The table lists the distance to the site's neighbours and maximum gap near the Fermi level of 13 aluminium-doped crystals, calculated with PBE in VASP.

| crystal | crystal structure | defect | mean distance to neighbours (Å) | max. gap near the Fermi level (eV) |
|---|---|---|---|---|
| B3PN2 | Cm | Al-doped, cell of 36 atoms | 1.766 | 0.8 |
| MgZn2CdO4 | Pm | Al-doped, cell of 32 atoms | 1.807 | 0.9 |
| MgZn3O4 | P-43m | Al-doped, cell of 32 atoms | 1.812 | 1.3 |
| MgZnO2 | P3m1 | Al-doped, cell of 32 atoms | 1.818 | 1.4 |
| MgZn4O5 | R3m | Al-doped, cell of 30 atoms | 1.819 | 0.7 |
| Li6ZnO4 | P4_2/nmc | Al-doped, cell of 44 atoms | 1.823 | 3.5 |
| MgZnF4 | P-42_1m | Al-doped, cell of 24 atoms | 1.864 | 4.4 |
| HfSnO4 | Cmmm | Al-doped, +1.6% biaxial strain in the (100) plane, cell of 24 atoms | 2.020 | 2.2 |
| TiSiC2 | P3m1 | Al-doped, cell of 48 atoms | 2.038 | 0.4 |
| ScGaN2 | R-3m | Al-doped, cell of 28 atoms | 2.121 | 1.4 |
| ZnS | wurtzite | Al-doped, cell of 36 atoms | 2.309 | 2.0 |
| KMgAs | P4/nmm | Al-doped, cell of 24 atoms | 2.660 | 0.9 |
| CdTe | wurtzite | Al-doped, cell of 36 atoms | 2.708 | 0.6 |

Among the listed crystals, maximum gap near the Fermi level is largest for Al-doped MgZnF4 (4.4 eV) and smallest for Al-doped TiSiC2 (0.4 eV). Within this table, distance to the site's neighbours does not follow maximum gap near the Fermi level in any evident way.